This table holds calculated change in volume per atom and distance to the site's neighbours for 19 nickel-doped crystals that contain oxygen. The method is MACE-MPA-0, the program MACE 0.3.16.

| crystal | crystal structure | defect | change in volume (%) | mean distance to neighbours (Å) |
|---|---|---|---|---|
| Mg2Sc6O | Fm-3m | Ni-doped, cell of 36 atoms | -1.6 | 3.131 |
| Ba2SrTi3O9 | P4mm | Ni-doped, cell of 30 atoms | -1.1 | 2.055 |
| CoCO3 | R-3c | Ni-doped, cell of 40 atoms | -1.0 | 2.104 |
| Sr3HfTi2O9 | P-3m1 | Ni-doped, cell of 30 atoms | -1.0 | 1.963 |
| Cu2O | Pn-3m | Ni-doped, cell of 24 atoms | -0.9 | 1.841 |
| Ba2HfTiO6 | Fm-3m | Ni-doped, cell of 40 atoms | -0.7 | 2.152 |
| Sr2HfTiO6 | I4/m | Ni-doped, cell of 40 atoms | -0.6 | 1.985 |
| FeBO3 | R-3c | Ni-doped, cell of 40 atoms | -0.5 | 2.107 |
| SrSnO3 | cubic perovskite | Ni-doped, cell of 40 atoms | -0.5 | 2.052 |
| SrFeCO2 | P4/mmm | Ni-doped, cell of 30 atoms | -0.2 | 2.011 |
| MgO | rock salt | Ni-doped, cell of 54 atoms | -0.1 | 2.134 |
| InCuO2 | R-3m | Ni-doped, cell of 28 atoms | 0.0 | 1.872 |
| LiHf2BiO6 | R3 | Ni-doped, cell of 40 atoms | 0.1 | 2.269 |
| Ba2ZrTiO6 | Fm-3m | Ni-doped, cell of 40 atoms | 0.1 | 2.062 |
| SrTiO3 | cubic perovskite | Ni-doped, cell of 35 atoms | 0.1 | 2.007 |
| Li2TaNbO6 | R3 | Ni-doped, cell of 40 atoms | 0.6 | 2.119 |
| GeO2 | Pbcn | Ni-doped, cell of 24 atoms | 0.7 | 1.979 |
| Ba2TiSnO6 | Fm-3m | Ni-doped, cell of 40 atoms | 1.3 | 2.087 |
| K3Ta3B2O12 | P-62m | Ni-doped, cell of 40 atoms | 2.9 | 1.823 |

Here the distance to the site's neighbours says little about the change in volume per atom. The distance to the site's neighbours hardly differs between Ni-doped Ba2SrTi3O9 (2.055 Å) and Ni-doped Ba2TiSnO6 (2.087 Å), while the change in volume per atom does (-1.1 % against 1.3 %). At 2.9 %, the change in volume per atom of Ni-doped K3Ta3B2O12 is the largest in the table. At -1.6 %, that of Ni-doped Mg2Sc6O is the smallest.